The volume per atom, effective hole mass and Debye temperature given here for 8 crystals that contain tin were obtained by calculation, with PBEsol as the method and VASP 6.6.1 as the code.

```
crystal      structure  volume per atom (Å³)  hole mass (mₑ)  elastic Debye temperature (K)
RbSnAs          P6_3mc                32.822           0.265                         193.66
ZrSnSe2S2          P-4                29.224           1.047                         132.38
Cs2Sn2O3          R-3m                25.536           0.197                         210.63
HfTi3Ni4Sn4      P-43m                17.242           0.841                         387.94
ZrHf2SnO8         Pmmm                12.425           1.796                         512.43
HfGe2SnO8         Cmmm                10.867           1.506                         583.46
GeSnO4            Cmmm                10.794           1.327                         602.02
SiGe2SnO8          P-1                 9.663           1.319                         725.72
```

Among all entries, SiGe2SnO8 shows the highest Debye temperature and ZrSnSe2S2 the lowest Debye temperature, with values of 725.72 K and 132.38 K respectively. Comparing the columns shows that a lower Debye temperature mostly accompanies a larger volume per atom, even if the pattern has exceptions. The tendency does not hold for RbSnAs and ZrSnSe2S2. Here the crystal with the larger volume per atom is RbSnAs (32.822 Å³ against 29.224 Å³), but the Debye temperature of RbSnAs (193.66 K) is higher than that of ZrSnSe2S2 (132.38 K).